**Computed volume per atom and maximum zone-centre phonon frequency without LO shift, crystals of space group F222**

This table holds volume per atom and maximum zone-centre phonon frequency without LO shift of 14 crystals of space group F222, all worked out by calculation in UPET with PET-OMat-S.

```
crystal     volume per atom (Å³)  max. phonon at Γ, no LO shift (cm⁻¹)
TiNbSi4                   14.498                                 415.2
TaNbSi4                   14.766                                 412.4
TaNiSi2Ge2                14.851                                 316.8
ZrWSi4                    14.975                                 430.5
NbMoSi2Ge2                15.100                                 350.4
HfTaSi4                   15.423                                 389.6
HfNbSi4                   15.437                                 386.3
ZrNbSi4                   15.653                                 392.1
ZrNiSi2Ge2                15.830                                 305.1
TiAl4W                    15.895                                 374.6
ZrTiSi2Ge2                16.449                                 306.4
TiTaAl4                   16.610                                 337.7
TiNbAl4                   16.686                                 334.0
Mg2ZnCd2Ni                18.372                                 275.4
```

Broadly, as the maximum zone-centre phonon frequency without LO shift rises here, the volume per atom falls. ZrNbSi4 goes against this. Its maximum zone-centre phonon frequency without LO shift is higher than that of TaNiSi2Ge2 (392.1 cm⁻¹ against 316.8 cm⁻¹), yet its volume per atom is larger (15.653 Å³ against 14.851 Å³). Along TiNbSi4 415.2 cm⁻¹, ZrNbSi4 392.1 cm⁻¹, HfNbSi4 386.3 cm⁻¹ only one element changes, moving down its group. Each step lowers the maximum zone-centre phonon frequency without LO shift.